## Films with (100) faces: surface energy and minimum direct gap

Calculated values (PBEsol, Quantum ESPRESSO) of the surface energy and minimum direct gap are listed for 13 films with (100) faces.

| crystal | crystal structure | film | surface energy (J/m²) | minimum direct gap (eV) |
|---|---|---|---|---|
| VBS4(100) | I-4 | 5.0 Å | -0.034 | 0.446 |
| HgCdTe2(100) | Pmn2_1 | 4.6 Å | 0.170 | 1.891 |
| PbHBrO(100) | Pnma | 10.9 Å | 0.329 | 2.933 |
| Zn2SeS(100) | Pmn2_1 | 3.9 Å | 0.350 | 2.951 |
| ZrBN2Cl(100) | I-4m2 | 3.9 Å | 0.441 | 2.879 |
| ScGaO3(100) | C2/m | 12.5 Å | 0.615 | 3.556 |
| Ca4SbAsO(100) | I4mm | 4.6 Å | 0.733 | 1.027 |
| Si4Ge2SnC3(100) | I-4m2 | 3.5 Å | 0.936 | 0.169 |
| YSc2InN4(100) | I-4m2 | 9.3 Å | 1.039 | 0.997 |
| Si9C(100) | Imm2 | 3.7 Å | 1.111 | 1.131 |
| MgZnO2(100) | Pmn2_1 | 8.2 Å | 1.233 | 2.198 |
| ZnSiN2(100) | Pna2_1 | 10.5 Å | 2.074 | 2.083 |
| Y2Si3N4O3(100) | P-42_1m | 7.6 Å | 2.559 | 1.454 |

Range of the surface energy: from -0.034 J/m² for VBS4(100) to 2.559 J/m² for Y2Si3N4O3(100). The minimum direct gap does not follow the surface energy in any clear way.